## Calculated Young's modulus, elastic constant C13 and elastic constant C12 of crystals of four elements

Below are 11 crystals of four elements with their Young's modulus, elastic constant C13 and elastic constant C12, all calculated with PET-OMat-S using UPET.

| crystal | structure | Young's modulus (GPa) | C13 (GPa) | C12 (GPa) |
|---|---|---|---|---|
| AlGaIn2P4 | P3m1 | 94 | 34.8 | 44.6 |
| YCd4BiO4 | P4/mmm | 62 | 45.0 | 77.7 |
| Mg2HgSeS2 | P3m1 | 45 | 33.3 | 38.9 |
| MgHg4SeS4 | R3m | 44 | 32.9 | 39.6 |
| Hg3SnTe2S2 | P4/mmm | 42 | 40.7 | 38.1 |
| Si5Ge3PbC3 | P3m1 | 129 | 54.4 | 53.5 |
| Mn2FeSiC | P4/mmm | 232 | 108.0 | 127.5 |
| Sr2ZrCrO6 | P4/mmm | 220 | 77.0 | 109.6 |
| Fe2Cu2SbAs | P4mm | 101 | 50.9 | 93.1 |
| Ti2VCN2 | I4mm | 428 | 145.1 | 178.3 |
| Cs3NbAl2Si3 | P-62m | 37 | 6.6 | 42.1 |

As a tendency, the Young's modulus is higher where the elastic constant C13 is higher. Hg3SnTe2S2 breaks this tendency: its elastic constant C13 is higher than that of Mg2HgSeS2 (40.7 GPa against 33.3 GPa), yet its Young's modulus is lower (42 GPa against 45 GPa). Of these, Ti2VCN2 has the highest elastic constant C13 (145.1 GPa) and Cs3NbAl2Si3 the lowest elastic constant C13 (6.6 GPa).